# Calculated surface energy, mean nearest-neighbour distance, ionisation energy and minimum direct gap for a set of films that contain nitrogen

This screening covered 8 films that contain nitrogen. Their surface energy, mean nearest-neighbour distance, ionisation energy and minimum direct gap were computed with PBEsol in the unnamed plane-wave code and are collected in the table.

```
crystal           crystal structure    film  surface energy (J/m²)  mean nearest-neighbour distance (Å)  ionisation energy (eV)  minimum direct gap (eV)
Sc2AlInN4(11-20)               R-3m   7.9 Å                   2.38                                2.078                    3.98                      0.8
YSc2InN4(100)                 I-4m2   6.9 Å                   1.08                                2.215                    3.76                      0.9
GeN2(001)                      Pa-3  11.7 Å                   1.82                                1.617                    4.96                      1.7
ScAlN2(010)                  Pna2_1  13.7 Å                   1.86                                1.909                    4.42                      2.4
MgGeN2(100)                  Pna2_1  13.8 Å                   1.76                                1.877                    4.90                      1.5
GaIn3N4(11-20)                  R3m   5.2 Å                   1.48                                2.009                    5.12                      0.5
In6PN5(10-10)                  P31m   5.5 Å                   1.35                                2.119                    5.16                      0.8
Al2In2P3N(11-20)               P3m1   3.8 Å                   0.63                                2.207                    5.63                      2.0
```

The mean nearest-neighbour distance ranges from 1.617 Å for GeN2(001) to 2.215 Å for YSc2InN4(100). Crystals with a higher surface energy tend to have a smaller mean nearest-neighbour distance, though not without exceptions. The trend has exceptions. Sc2AlInN4(11-20) has a higher surface energy than MgGeN2(100) (2.38 J/m² against 1.76 J/m²), yet its mean nearest-neighbour distance, 2.078 Å, is larger than that of MgGeN2(100), 1.877 Å.